For 19 point defects in crystals that contain oxygen, the table gives maximum atomic spin moment and gap between filled and empty levels as calculated with HSE06 in VASP 6.6.1. The crystal structures were relaxed beforehand with another method, PBE.

\begin{tabular}{lrrrr}
\hline
crystal & crystal structure & defect & max. spin moment of an atom (μB) & gap between filled and empty levels (eV) \\
\hline
ZnRh2O4 & spinel & Rh vacancy, cell of 55 atoms & 0.110 & 0.678 \\
GeO2 & P4\_2/mnm & Ge vacancy, −2\% biaxial strain in the (001) plane, cell of 23 atoms & 0.544 & 0.000 \\
HfO2 & P4\_2/nmc & Ta-doped, cell of 24 atoms & 0.744 & 1.461 \\
BaSrTi2O6 & P4mm & Ti vacancy (5-fold site), cell of 29 atoms & 0.747 & 0.000 \\
LuTaO4 & P2/c & Zr-doped, cell of 24 atoms & 0.307 & 0.315 \\
TiSiO4 & C2 & 25\% N, +0.5\% biaxial strain in the (110) plane & 0.581 & 1.203 \\
SnSiO4 & C222\_1 & P-doped, cell of 24 atoms & 0.390 & 2.723 \\
Si3GeO8 & C2 & Ag-doped, cell of 24 atoms & 0.315 & 0.637 \\
Ge2N2O & Cmc2\_1 & 25\% H & 0.206 & 0.918 \\
SiGeO4 & P2/c & Si vacancy, cell of 23 atoms & 0.666 & 0.389 \\
LaFe2BiO6 & R3 & Co-doped, cell of 30 atoms & 4.129 & 2.207 \\
GeSnP4O14 & P1 & 25\% Si & 0.399 & 0.675 \\
MgZnO2 & Pm & 12.5\% N & 0.616 & 0.000 \\
TiV2MoO10 & P4mm & 10\% Cl & 0.764 & 1.177 \\
MgZn3O4 & P3m1 & Zn vacancy (site 2 of 3), cell of 31 atoms & 0.487 & 0.381 \\
NaLiCl2O8 & Amm2 & S-doped, cell of 24 atoms & 0.246 & 0.832 \\
Ta3NbO10 & Amm2 & Ta vacancy (site 1 of 3), cell of 27 atoms & 0.906 & 0.370 \\
MgAlInO4 & R3m & Al vacancy, cell of 27 atoms & 0.655 & 0.000 \\
Mg3ZnO4 & Pm-3m & 12.5\% N & 0.448 & 0.000 \\
\hline
\end{tabular}

For Ta-doped HfO2 and the Ti vacancy in BaSrTi2O6, similar values of maximum atomic spin moment, 0.744 μB and 0.747 μB, come with distinct values of gap between filled and empty levels, 1.461 eV and 0.000 eV. The gap between filled and empty levels does not follow the maximum atomic spin moment in any clear way across these crystals. Taking the 4 crystals that contain magnesium as one group, their mean gap between filled and empty levels is 0.095 eV, against 0.906 eV for the rest.